### Computed values for crystals of space group P6_3/mmc: density and isotopically pure lattice thermal conductivity at 300 K

The table summarizes PET-MAD-S 1.6 results from UPET 0.3.1 for the density and isotopically pure lattice thermal conductivity at 300 K of 14 crystals of space group P6_3/mmc. The mean atomic mass is included for reference. It follows from the formula and is not an outcome of the calculations.

```
crystal  mean atomic mass (u)  density (g/cm³)  lattice thermal conductivity at 300 K, single isotopes (W/(m K))
ScAuO2                   68.5             8.20                                                             18.41
NaNbSe2                  68.5             5.56                                                              9.95
CaSe                     59.5             3.09                                                             12.87
GaAgO2                   52.4             7.26                                                             20.47
ScAgO2                   46.2             5.57                                                             20.71
NaNbS2                   45.0             4.18                                                             14.17
GaCuO2                   41.3             6.29                                                             23.61
LiNbS2                   41.0             4.29                                                             15.88
MgMoN2                   37.1             6.40                                                             61.51
NaNbO2                   37.0             5.61                                                             28.90
CuScO2                   35.1             4.59                                                             25.27
ScN                      29.5             3.68                                                             70.41
Si                       28.1             2.31                                                            140.02
LiBC                      9.9             2.19                                                             86.78
```

Looking down the table, the crystals with a higher isotopically pure lattice thermal conductivity at 300 K mostly show a lower mean atomic mass. Still, there are departures from the trend, such as ScAgO2 and LiNbS2. Here ScAgO2 has the higher isotopically pure lattice thermal conductivity at 300 K, at 20.71 W/(m K) against 15.88 W/(m K), while its mean atomic mass is higher, at 46.2 u against 41.0 u. Down the group, the isotopically pure lattice thermal conductivity at 300 K decreases step by step: NaNbO2 28.90 W/(m K), NaNbS2 14.17 W/(m K), NaNbSe2 9.95 W/(m K). At one end of the range sits Si, with an isotopically pure lattice thermal conductivity at 300 K of 140.02 W/(m K). At the other end is NaNbSe2, with 9.95 W/(m K).